Below are 11 crystals of four elements with their formation energy and net spin moment per atom. We computed them with PBEsol, using SIESTA 5.4.2. The mean atomic mass was not computed. It is taken from each formula.

<table>
<tr><th>crystal</th><th>structure</th><th>formation energy (eV/atom)</th><th>net moment per atom (μB)</th><th>mean atomic mass (u)</th></tr>
<tr><td>LaTiAl2O6</td><td>P-3m1</td><td>−2.97</td><td>0.099</td><td>34</td></tr>
<tr><td>Cs3Mn2CrF12</td><td>Amm2</td><td>−2.82</td><td>0.611</td><td>44</td></tr>
<tr><td>TaNb2VO8</td><td>Cmmm</td><td>−2.81</td><td>0.239</td><td>45</td></tr>
<tr><td>RbKRhF6</td><td>F-43m</td><td>−2.37</td><td>0.106</td><td>38</td></tr>
<tr><td>MnCoC2O6</td><td>R-3</td><td>−1.32</td><td>0.200</td><td>23</td></tr>
<tr><td>Li2Ni3SbO8</td><td>R-3m</td><td>−1.28</td><td>0.213</td><td>31</td></tr>
<tr><td>Co2Ni2SiGe</td><td>P3m1</td><td>−0.37</td><td>0.001</td><td>56</td></tr>
<tr><td>MnFe2Ni5Pt4</td><td>Pmmm</td><td>−0.20</td><td>1.200</td><td>103</td></tr>
<tr><td>FeCoNiPt</td><td>Pmm2</td><td>−0.07</td><td>1.371</td><td>92</td></tr>
<tr><td>MnCo2NiPd12</td><td>I4/mmm</td><td>−0.01</td><td>0.741</td><td>94</td></tr>
<tr><td>Mn2CdCuSb2</td><td>R3m</td><td>0.40</td><td>1.302</td><td>88</td></tr>
</table>

In net spin moment per atom, Co2Ni2SiGe sits at the bottom with 0.001 μB. FeCoNiPt sits at the top with 1.371 μB. The mean atomic mass and the net spin moment per atom mostly go together: a higher mean atomic mass usually means a larger net spin moment per atom. Co2Ni2SiGe and Li2Ni3SbO8 break the trend. With 56 u, the mean atomic mass of Co2Ni2SiGe is higher than the 31 u of Li2Ni3SbO8. The net spin moment per atom of Co2Ni2SiGe is smaller, though: 0.001 μB against 0.213 μB. The mean net spin moment per atom is 0.188 μB for the 4 crystals that contain oxygen and 0.762 μB for the rest.